The table gives calculated values of the product of resistivity and mean free path, transverse speed of sound and elastic constant C33 for 9 crystals that contain molybdenum. The calculations were done in the unnamed code with r2SCAN.

```
crystal           resistivity × mean free path (×10⁻¹⁶ Ω m²)  transverse speed of sound (km/s)  C33 (GPa)
Zr2Mo2CN (I-4m2)                                      14.948                               3.1      186.9
Nb2Mo3 (R-3m)                                          8.371                               3.0      302.8
ZrNbMoC2 (R3m)                                        17.976                               4.1      428.7
TaMo2 (I4/mmm)                                         9.300                               3.0      429.8
TaMoN (P3m1)                                           6.760                               2.7      432.1
ZrMoN2 (P-6m2)                                        19.605                               4.2      432.6
TiMoN (P3m1)                                          10.926                               4.3      443.1
Ta2Mo2CN (I-4m2)                                      12.001                               3.5      450.5
HfVMoC2 (R3m)                                         17.154                               3.9      461.6
```

The largest product of resistivity and mean free path is found for ZrMoN2 and the smallest for TaMoN, with values of 19.605 ×10⁻¹⁶ Ω m² and 6.760 ×10⁻¹⁶ Ω m². There is a general tendency for the transverse speed of sound and the product of resistivity and mean free path to rise together, so a higher transverse speed of sound usually comes with a larger product of resistivity and mean free path. TiMoN and HfVMoC2 go against this tendency. TiMoN has the higher transverse speed of sound of the two (4.3 km/s against 3.9 km/s), but its product of resistivity and mean free path (10.926 ×10⁻¹⁶ Ω m²) is smaller than that of HfVMoC2 (17.154 ×10⁻¹⁶ Ω m²).